In the following table, 12 gallium-doped crystals are compared by their maximum gap near the Fermi level, distance to the site's neighbours and change in volume per atom, as calculated with PBEsol in the unnamed plane-wave code.

```
crystal       crystal structure                      defect  max. gap near the Fermi level (eV)  mean distance to neighbours (Å)  change in volume (%)
CdZnS2                      R3m  Ga-doped, cell of 32 atoms                                0.91                             2.41                 1.362
Mg2Zn2Hg3Te7                 Cm  Ga-doped, cell of 28 atoms                                0.26                             2.73                 1.311
ZnCd3Te2S2                 Cmm2  Ga-doped, cell of 32 atoms                                0.36                             2.52                 1.136
LaAlO3                     R-3c  Ga-doped, cell of 40 atoms                                4.04                             1.96                 1.067
ZnSiN2                    I-42d  Ga-doped, cell of 40 atoms                                3.10                             1.99                 0.747
BeAg2SiS4                   I-4  Ga-doped, cell of 40 atoms                                2.09                             2.27                 0.659
SiGe3Sn2N8                   Cm  Ga-doped, cell of 28 atoms                                1.11                             2.06                 0.411
Zn2Si2As3P                   C2  Ga-doped, cell of 48 atoms                                1.03                             2.40                 0.346
Si                      diamond  Ga-doped, cell of 54 atoms                                0.38                             2.37                 0.230
BaLiAgGeSe4                 I-4  Ga-doped, cell of 32 atoms                                0.67                             2.40                -0.745
In2CdO4                  spinel  Ga-doped, cell of 56 atoms                                0.97                             2.03                -1.185
MgPbTeSe                    R3m  Ga-doped, cell of 28 atoms                                0.26                             3.03                -1.786
```

Across the table, the distance to the site's neighbours is usually smaller where the maximum gap near the Fermi level is larger. Compared with Ga-doped Si, Ga-doped CdZnS2 has a larger maximum gap near the Fermi level (0.91 eV versus 0.38 eV) but a larger distance to the site's neighbours (2.41 Å versus 2.37 Å), contrary to the general pattern. For the 3 crystals that contain tellurium, the mean maximum gap near the Fermi level comes to 0.29 eV, whereas the other crystals average 1.59 eV.